# Elastic constant C44 and Debye temperature for a set of crystals of three elements

For this exercise I calculated the elastic constant C44 and Debye temperature of 10 crystals of three elements with PBEsol+D3(BJ), running VASP, and collected the results in the table below. The mean atomic mass in the table is not a result of the calculations. It follows from the formula alone.

| crystal | structure | C44 (GPa) | elastic Debye temperature (K) | mean atomic mass (u) |
|---|---|---|---|---|
| Sr3BiAs | Pm-3m | 13.5 | 212.32 | 109 |
| Sr3BiP | Pm-3m | 16.3 | 232.33 | 101 |
| ZnCd3Te4 | P-43m | 22.3 | 171.41 | 114 |
| ZnCd3Se4 | P-43m | 24.9 | 194.19 | 90 |
| ZnCd3S4 | P-43m | 29.2 | 239.70 | 66 |
| In4SbAs3 | P-43m | 31.1 | 217.88 | 101 |
| CuInS2 | P-4m2 | 34.1 | 277.28 | 61 |
| Sr3BiN | Pm-3m | 40.9 | 293.95 | 97 |
| Ga4SbAs3 | P-43m | 51.0 | 311.90 | 78 |
| ZnBeS2 | P-4m2 | 61.8 | 477.20 | 35 |

Of all entries, ZnBeS2 has the highest Debye temperature, at 477.20 K, and ZnCd3Te4 the lowest, at 171.41 K. On the whole, elastic constant C44 rises with Debye temperature in this table, though not in every case. Among the exceptions I count Sr3BiAs and ZnCd3Te4. Here the crystal with the higher Debye temperature, Sr3BiAs (212.32 K against 171.41 K), has the lower elastic constant C44 (13.5 GPa against 22.3 GPa). Take the series ZnCd3S4 239.70 K, ZnCd3Se4 194.19 K, ZnCd3Te4 171.41 K. One element goes down its group step by step, and each step lowers the Debye temperature. A mean Debye temperature of 331.39 K holds for the 3 crystals that contain sulfur, and one of 233.43 K for all others.